**Worked example: volume per atom and Young's modulus for crystals of three elements**

We consider 13 crystals of three elements. For each of them, volume per atom and Young's modulus were calculated with PET-MAD-S 1.6, using UPET.

```json
[
  {"crystal": "Cs4Br3Cl", "structure": "Cmmm", "volume per atom (Å³)": 39.097, "Young's modulus (GPa)": 24.02},
  {"crystal": "Ge7SnPb4", "structure": "P3m1", "volume per atom (Å³)": 30.140, "Young's modulus (GPa)": 55.54},
  {"crystal": "AlGa4Sb5", "structure": "R3m", "volume per atom (Å³)": 29.035, "Young's modulus (GPa)": 70.27},
  {"crystal": "MgCdSe2", "structure": "P-6m2", "volume per atom (Å³)": 26.140, "Young's modulus (GPa)": 41.03},
  {"crystal": "CdHgS2", "structure": "P3m1", "volume per atom (Å³)": 25.770, "Young's modulus (GPa)": 37.93},
  {"crystal": "Al4SbAs3", "structure": "Pmm2", "volume per atom (Å³)": 24.467, "Young's modulus (GPa)": 91.55},
  {"crystal": "RbCu4Te3", "structure": "P4/mmm", "volume per atom (Å³)": 23.855, "Young's modulus (GPa)": 25.26},
  {"crystal": "Si2Ge3Sn", "structure": "Cc", "volume per atom (Å³)": 23.552, "Young's modulus (GPa)": 100.50},
  {"crystal": "GePb4C3", "structure": "Amm2", "volume per atom (Å³)": 22.081, "Young's modulus (GPa)": 78.75},
  {"crystal": "GaAlP2", "structure": "P3m1", "volume per atom (Å³)": 20.430, "Young's modulus (GPa)": 122.23},
  {"crystal": "Ti2AlPt", "structure": "P3m1", "volume per atom (Å³)": 16.031, "Young's modulus (GPa)": 82.72},
  {"crystal": "TaNbN", "structure": "P31m", "volume per atom (Å³)": 13.427, "Young's modulus (GPa)": 257.05},
  {"crystal": "NbMo3N4", "structure": "C2/m", "volume per atom (Å³)": 10.222, "Young's modulus (GPa)": 424.75}
]
```

Look at the column for the Young's modulus. Its largest entry, 424.75 GPa, is that of NbMo3N4. Its smallest entry, 24.02 GPa, is that of Cs4Br3Cl. A tendency appears when we sort by the volume per atom. As the volume per atom becomes larger, the Young's modulus mostly becomes lower. An exception to the trend: AlGa4Sb5 has a larger volume per atom than RbCu4Te3 (29.035 Å³ against 23.855 Å³), but a higher Young's modulus (70.27 GPa against 25.26 GPa).